# Computed band gaps for crystals that contain rubidium

The table lists the band gaps of 12 crystals that contain rubidium, calculated with PBEsol in CP2K. Lattice parameters and atomic positions were fixed at the values from a PBE relaxation. The mean atomic mass was obtained from the formula of each crystal, not calculated.

| crystal | structure | mean atomic mass (u) | band gap (eV) |
|---|---|---|---|
| RbKMn2F6 | Fm-3m | 34.84 | 2.639 |
| RbLuTi2O6 | Amm2 | 45.22 | 2.430 |
| RbBiO2 | C2/c | 81.61 | 2.014 |
| CsRbAu6S4 | Cm | 127.37 | 1.359 |
| RbKAu6S4 | Cm | 119.55 | 1.221 |
| RbNaAu6S4 | Cm | 118.21 | 0.961 |
| RbAgAu6S4 | Cm | 125.28 | 0.921 |
| Rb2O | R-3m | 62.31 | 0.199 |
| Rb4CrPtF12 | R-3m | 45.38 | 0.000 |
| RbRuMoAs2 | I-4m2 | 86.47 | 0.000 |
| RbNaNbSe2 | P3m1 | 71.86 | 0.000 |
| Rb2LiOs2O6 | R-3 | 59.48 | 0.000 |

The table shows no clear relation between band gap and mean atomic mass. Band gaps from PBEsol are typically underestimated relative to measurement.